Below you find the net spin moments per atom for 13 crystals of space group R-3m. The numbers are calculated values. We used WC in Quantum ESPRESSO. The geometry of each crystal was relaxed earlier, using PBEsol. No calculation is behind the mean atomic mass. You can read it off the formula.

\begin{tabular}{lrr}
\hline
crystal & mean atomic mass (u) & net moment per atom (μB) \\
\hline
FeCo & 57.39 & 2.032 \\
InFe2Co4Si & 61.29 & 1.321 \\
ZnFe2Co4Si & 55.11 & 1.252 \\
LiGa4Fe6 & 56.45 & 1.053 \\
CoCu & 61.24 & 0.818 \\
Na2VMn3O8 & 27.84 & 0.736 \\
Ni3Pt & 92.79 & 0.596 \\
CoNi2Cu2 & 60.68 & 0.539 \\
CoCu3 & 62.39 & 0.397 \\
CoCu4Pt & 84.70 & 0.305 \\
CoNiCu4 & 61.97 & 0.271 \\
CoCu5 & 62.78 & 0.269 \\
Ti4FeCuIr2 & 86.91 & 0.061 \\
\hline
\end{tabular}

Crystals with a higher mean atomic mass tend to have a smaller net spin moment per atom. InFe2Co4Si and Na2VMn3O8 break the pattern. InFe2Co4Si has the higher mean atomic mass, at 61.29 u against 27.84 u. Its net spin moment per atom, 1.321 μB, is larger than the 0.736 μB of Na2VMn3O8. Of all crystals here, FeCo has the largest net spin moment per atom: 2.032 μB. Ti4FeCuIr2 has the smallest net spin moment per atom: 0.061 μB.